Below are 14 films that contain carbon with their mean nearest-neighbour distance and surface energy. The values come from PET-MAD-S 1.6 calculations in UPET 0.3.1.

| crystal | crystal structure | film | mean nearest-neighbour distance (Å) | surface energy (J/m²) |
|---|---|---|---|---|
| PbCO3(001) | Pnma | 17.1 Å | 1.5382 | 0.345 |
| Ta3NbC4(110) | P4/mmm | 11.2 Å | 2.1492 | 1.475 |
| GePb3C2(11-20) | P3m1 | 6.0 Å | 2.1775 | −0.092 |
| TaNb2C3(001) | Immm | 14.3 Å | 2.1843 | 3.284 |
| Hf6C5(110) | C2/m | 9.4 Å | 2.1788 | 2.846 |
| Ta2CN(11-20) | P3m1 | 6.5 Å | 1.9988 | 1.906 |
| TiTaNbC3(110) | I4mm | 8.9 Å | 2.1244 | 1.623 |
| TiTa2W2C5(110) | I4/mmm | 4.4 Å | 2.1586 | 1.451 |
| TaNbC2(11-20) | R-3m | 6.3 Å | 2.1088 | 3.417 |
| NbWC2(110) | P4/mmm | 8.8 Å | 2.1123 | 0.936 |
| TaMoC2(11-20) | P-6m2 | 4.4 Å | 2.0689 | 3.276 |
| ZrNbC2(10-10) | R-3m | 4.6 Å | 2.0852 | 3.733 |
| HfTiC2(110) | P4/mmm | 8.9 Å | 2.1749 | 1.852 |
| TiSi3C4(11-20) | P3m1 | 4.7 Å | 1.8314 | 2.528 |

Of all the entries, ZrNbC2(10-10) has the highest surface energy, at 3.733 J/m². The lowest is that of GePb3C2(11-20), at −0.092 J/m². The surface energy and the mean nearest-neighbour distance appear unrelated for these crystals.